## Change in volume per atom and distance to the site's neighbours of point defects in crystals that contain zinc

The table below lists the change in volume per atom and distance to the site's neighbours of 13 point defects in crystals that contain zinc, as calculated with SevenNet-l3i5 in SevenNet 0.13.0.

```
crystal,crystal structure,defect,change in volume (%),mean distance to neighbours (Å)
Mg3ZnO4,Cmmm,"8.33% Sb, −1% biaxial strain in the (001) plane",4.425,2.29
MgZnO2,P3m1,"P-doped, cell of 36 atoms",3.245,2.32
Mg3Zn2O5,I4/mmm,10% In,2.203,2.20
MgZnTe2,P-4m2,"In-doped, cell of 32 atoms",1.204,2.87
ZnSiN2,P3m1,"Sb-doped, +1.2% biaxial strain in the (0001) plane, cell of 36 atoms",1.176,2.01
ZnTe,zinc blende,"In-doped, cell of 32 atoms",1.123,2.84
Mg6ZnO7,R-3m,14.3% N,0.639,2.22
YZn,CsCl type,"Li-doped, cell of 32 atoms",0.609,3.18
ZnGeN2,R3m,"O-doped, −0.8% biaxial strain in the (0001) plane, cell of 28 atoms",0.539,2.01
ZnO,wurtzite,"Pt-doped, cell of 36 atoms",0.146,2.16
ZnCu2SiSe4,I-4,"Al-doped, cell of 32 atoms",-0.031,2.45
Sc2ZnGeO6,R3,2.38% F,-0.268,2.29
InGaZnO4,R3m,"Cr-doped, cell of 28 atoms",-2.326,2.08
```

The 7 crystals that contain oxygen have a mean distance to the site's neighbours of 2.22 Å, while the others have one of 2.56 Å. The distance to the site's neighbours does not follow the change in volume per atom in any evident way here.